The table below lists the Young's modulus and transverse speed of sound of 14 crystals of three elements, all calculated at the WC level with GPAW.

| crystal | Young's modulus (GPa) | transverse speed of sound (km/s) |
|---|---|---|
| HfNiSn (half-Heusler) | 209.6 | 2.80 |
| Si2GeSn (P-4m2) | 111.7 | 3.26 |
| Ga5As4P (I-4) | 108.8 | 2.94 |
| Ga4As3P (Amm2) | 109.8 | 2.97 |
| HfInAu (half-Heusler) | 149.5 | 2.15 |
| HfNiGe (half-Heusler) | 224.5 | 2.90 |
| GaB3P4 (P-43m) | 257.6 | 5.61 |
| Li2IBr (P4/mmm) | 40.4 | 2.03 |
| MgTiO3 (cubic perovskite) | 237.5 | 5.03 |
| LaAlGa (P-6m2) | 120.4 | 3.03 |
| Cu2CN2 (I4/mmm) | 68.9 | 2.31 |
| Sr2TeSe (P4/mmm) | 61.8 | 2.28 |
| ZrNiSn (half-Heusler) | 199.2 | 3.16 |
| ZrCoAs (half-Heusler) | 225.6 | 3.38 |

- At 5.61 km/s, the transverse speed of sound of GaB3P4 is the highest in the table, whereas that of Li2IBr, at 2.03 km/s, is the lowest.
- In most cases, the crystal with the higher Young's modulus of a given pair is also the one with the higher transverse speed of sound.
- Compare HfNiGe with Si2GeSn: the Young's modulus is higher for HfNiGe (224.5 GPa, against 111.7 GPa), whereas the transverse speed of sound is lower (2.90 km/s, against 3.26 km/s).
- The tendency is also broken by HfInAu and Ga5As4P. Of the two, HfInAu has the higher Young's modulus, 149.5 GPa as against 108.8 GPa, while its transverse speed of sound (2.15 km/s) is nonetheless lower than that of Ga5As4P (2.94 km/s).
- A mean transverse speed of sound of 3.84 km/s is found for the 3 crystals that contain phosphorus, and one of 2.94 km/s for the remaining crystals.